Mean nearest-neighbour distance and layer spacing for a set of sheets that contain tin

The table lists the mean nearest-neighbour distance and layer spacing of 16 sheets that contain tin, calculated with rev-vdW-DF2 in Quantum ESPRESSO 7.5.

```
crystal	form	mean nearest-neighbour distance (Å)	layer spacing (Å)
SnO	4 layers	2.250	4.888
ZrSnF6	2 layers	2.088	5.255
TaSnS4	2 layers	2.484	5.748
SnSe	2 layers	2.746	5.816
Sn2SeS	4 layers	2.664	5.822
ZrSn3S8	2 layers	2.580	5.896
SnSeS	turned 180°, Se over Se	2.647	6.000
Sn2TeSe	2 layers	2.832	6.038
GeSnSe2S2	2 layers	2.539	6.059
TaSn3Se8	2 layers	2.635	6.171
SnTeS	parallel, Te over S	2.752	7.079
ZnSnSeS	2 layers	2.494	7.995
GeSnPb2S4	2 layers	2.601	11.342
SnBiSbS4	2 layers	2.786	12.660
GeSnSb4Te8	2 layers	3.022	13.826
SnSb2Te4	2 layers	3.078	13.857
```

At 3.078 Å, the mean nearest-neighbour distance of SnSb2Te4 is the largest in the table. At 2.088 Å, that of ZrSnF6 is the smallest. Layer spacing and mean nearest-neighbour distance tend to rise together, with a larger layer spacing mostly paired with a larger mean nearest-neighbour distance. Compare ZnSnSeS with SnSe: layer spacing 7.995 Å against 5.816 Å, mean nearest-neighbour distance 2.494 Å against 2.746 Å. The layer spacing of ZnSnSeS is larger, and still its mean nearest-neighbour distance is smaller.